Point defects in crystals that contain gallium: computed distance to the site's neighbours and substitution energy

The following table holds the distance to the site's neighbours and substitution energy of 16 point defects in crystals that contain gallium. All values come from calculations with PBEsol in VASP.

```
crystal	crystal structure	defect	mean distance to neighbours (Å)	substitution energy (eV)
YScGaN3	P3m1	Zn-doped, cell of 24 atoms	2.251	1.6
Al2GaN3	P3m1	Zn-doped, cell of 48 atoms	2.005	4.5
GaInAsP	R3m	Al-doped, cell of 28 atoms	2.449	-0.3
GaAl3N4	Pm	Zn-doped, cell of 32 atoms	2.007	4.6
GaInAs2	R3m	Zn-doped, cell of 28 atoms	2.422	0.3
Ga5InAs3P3	Pm	Ge-doped, cell of 24 atoms	2.462	1.3
GaInP2	R3m	Pb-doped, cell of 32 atoms	2.622	1.6
GaInSbAs	P3m1	Ti-doped, cell of 36 atoms	2.623	0.8
Ga5Pd	I4/mcm	Ni-doped, cell of 24 atoms	2.564	0.4
AlGa3P4	P-4m2	Si-doped, cell of 32 atoms	2.388	1.7
Ga2InCuO4	P-6m2	Al-doped, cell of 32 atoms	1.938	-2.8
GaGeSbTe4	–	Sn-doped, sheet, cell of 28 atoms	2.908	-0.4
Al2Ga2Sb3As	R3m	Cd-doped, cell of 32 atoms	2.730	0.7
GaIn5N6	P31m	Mg-doped, cell of 36 atoms	2.122	-0.1
GaIn3As4	Amm2	Ge-doped, cell of 32 atoms	2.601	1.1
AlGaIn2As4	R3m	Si-doped, cell of 32 atoms	2.450	1.1
```

The substitution energy is highest for Zn-doped GaAl3N4, at 4.6 eV, and lowest for Al-doped Ga2InCuO4, at −2.8 eV. For these crystals, knowing the distance to the site's neighbours tells us little about the substitution energy. The 5 crystals that contain aluminium have a mean substitution energy of 2.5 eV, and the others have one of 0.3 eV. We treat all defects as neutral and compute their energies for atoms exchanged with the pure elements.